### Formation energy, density of states near the Fermi level and volume per atom of crystals of space group I4/mmm that contain ruthenium

This table gives calculated values of formation energy, density of states near the Fermi level and volume per atom for 10 crystals of space group I4/mmm that contain ruthenium. The calculations were done with PBE in Quantum ESPRESSO.

```
crystal,formation energy (eV/atom),DOS within 0.2 eV of the Fermi level (states/eV per atom),volume per atom (Å³)
Al3Ru2,-0.68,0.27,13.81
BaRu2As2,-0.67,0.37,21.81
CaRu2Ge2,-0.49,0.47,18.41
RuSi2,-0.23,0.64,13.27
Ru2Ge3,-0.04,0.65,14.87
Ta3NbRu4,-0.29,0.87,16.02
PtRu4,0.04,0.98,14.21
RhRu4,0.07,1.09,13.89
Pt2Ru3,0.02,1.15,14.47
Pt4Ru,-0.01,1.25,15.19
```

- The formation energy ranges from -0.68 eV/atom for Al3Ru2 up to 0.07 eV/atom for RhRu4.
- As a rule, crystals with a higher density of states near the Fermi level also have a higher formation energy, though there are exceptions.
- Not every pair follows this. The formation energy of Pt4Ru (-0.01 eV/atom) is lower than that of PtRu4 (0.04 eV/atom), even though Pt4Ru has a higher density of states near the Fermi level, 1.25 states/eV per atom against 0.98 states/eV per atom.
- Averaged over the 3 crystals that contain platinum, the formation energy is 0.02 eV/atom, compared with -0.33 eV/atom for the remaining crystals.